## Point defects in crystals that contain antimony: maximum shift of a host atom and defect formation energy

We collect here the maximum shift of a host atom and defect formation energy of 18 point defects in crystals that contain antimony. PBEsol calculations in the unnamed plane-wave code provide every value.

```
crystal       crystal structure                                                      defect  max. shift of a host atom (Å)  defect formation energy (eV)
NbSbO4                   Pna2_1                                Sb vacancy, cell of 47 atoms                           1.02                         5.378
YPtSb              half-Heusler                                Sb vacancy, cell of 23 atoms                           0.12                         3.724
SrCu2Sb2                 P4/nmm                                Sr vacancy, cell of 29 atoms                           0.06                         3.412
Al4In4Sb5As3                R3m                  As vacancy (site 2 of 3), cell of 47 atoms                           0.83                         3.298
GdSb                  rock salt                                Sb vacancy, cell of 31 atoms                           0.08                         3.105
Al3SbAsP                     Cm                         Al-on-Sb antisite, cell of 54 atoms                           0.42                         2.340
Sb4Te3S3                    P-1                            S interstitial, cell of 31 atoms                           0.28                         1.823
In5Sb2AsP2                  R3m  Sb-on-In antisite (next to 3 P and 1 Sb), cell of 30 atoms                           0.17                         1.520
Cd2Sn2Sb3P                   C2                                Cd vacancy, cell of 31 atoms                           0.53                         1.512
Ge2BiSbTe5                   Cm                                Bi vacancy, cell of 35 atoms                           0.51                         1.289
Ag10SbPS8                    Cm                           Cu interstitial, cell of 41 atoms                           0.35                         0.820
Al5SbAs3P                   R3m           Sb-on-As antisite (site 2 of 3), cell of 70 atoms                           0.15                         0.794
In7Sb2As5                  Immm                           As interstitial, cell of 29 atoms                           2.35                         0.665
Al5Ga2Sb2As5                R3m           Sb-on-As antisite (site 5 of 5), cell of 42 atoms                           0.16                         0.616
Na3SbSe4                  I-43m                                Se vacancy, cell of 31 atoms                           0.35                         0.434
AlGa3In3Sb7                 R3m           In-on-Ga antisite (site 2 of 3), cell of 42 atoms                           0.17                         0.047
In4SbAsP2                  Pmm2                          As-on-P antisite, cell of 32 atoms                           0.07                        -0.033
Ga3Sb2As                   Imm2                            F interstitial, cell of 31 atoms                           0.25                        -2.036
```

Knowing the maximum shift of a host atom of a crystal here tells little about its defect formation energy.

The defects are neutral, and their energies refer to atoms exchanged with the pure elements.